Survey of surface energy, electron affinity and ionisation energy across films with (010) faces

The table below lists the surface energy, electron affinity and ionisation energy of 15 films with (010) faces, calculated with PBEsol in VASP.

| crystal | crystal structure | film | surface energy (J/m²) | electron affinity (eV) | ionisation energy (eV) |
|---|---|---|---|---|---|
| Sc3InN4(010) | C2/m | 6.4 Å | 2.38 | 3.2 | 4.2 |
| KAgO2(010) | P2_1/c | 5.6 Å | 0.78 | 4.2 | 4.3 |
| ScIn2Cu3O6(010) | C2/m | 14.8 Å | 0.96 | 3.7 | 4.4 |
| Al5InN6(010) | C2/m | 13.3 Å | 3.39 | 4.1 | 4.4 |
| CdAs(010) | Pbca | 11.7 Å | 0.53 | 4.2 | 4.6 |
| Li5AlO4(010) | Pmmn | 6.4 Å | 1.04 | 1.7 | 4.9 |
| Al6Sb3AsP2(010) | Cm | 12.4 Å | 0.63 | 4.4 | 4.9 |
| Cu2SnS3(010) | Cc | 17.2 Å | 0.50 | 4.9 | 5.0 |
| Al3In2As4P(010) | Imm2 | 6.2 Å | 0.78 | 5.0 | 5.1 |
| Ga2InAsP2(010) | Cm | 8.0 Å | 0.71 | 4.1 | 5.2 |
| Al2GaIn3As3P3(010) | Cm | 6.1 Å | 0.79 | 4.8 | 5.2 |
| AlGaInP3(010) | Imm2 | 9.9 Å | 0.84 | 4.5 | 5.3 |
| MgCd3O4(010) | Amm2 | 8.7 Å | 2.04 | 5.4 | 5.4 |
| TaVO5(010) | P2_1/m | 3.7 Å | 0.53 | 5.0 | 6.9 |
| NiWO4(010) | P2/c | 16.9 Å | 1.21 | 6.9 | 7.3 |

NiWO4(010) shows the highest ionisation energy in the set, 7.3 eV, while the lowest ionisation energy, 4.2 eV, is found for Sc3InN4(010). For most pairs of crystals in the table, the one with the larger electron affinity also has the higher ionisation energy.

KAgO2(010) and Li5AlO4(010) go against this tendency. KAgO2(010) has the larger electron affinity of the two (4.2 eV against 1.7 eV). Yet its ionisation energy is lower: 4.3 eV against 4.9 eV. The comparison of Al6Sb3AsP2(010) with Ga2InAsP2(010) gives a further exception. With 4.4 eV, the electron affinity of Al6Sb3AsP2(010) is larger than the 4.1 eV of Ga2InAsP2(010), whereas the ionisation energy of Al6Sb3AsP2(010), at 4.9 eV, is lower than that of Ga2InAsP2(010), at 5.2 eV.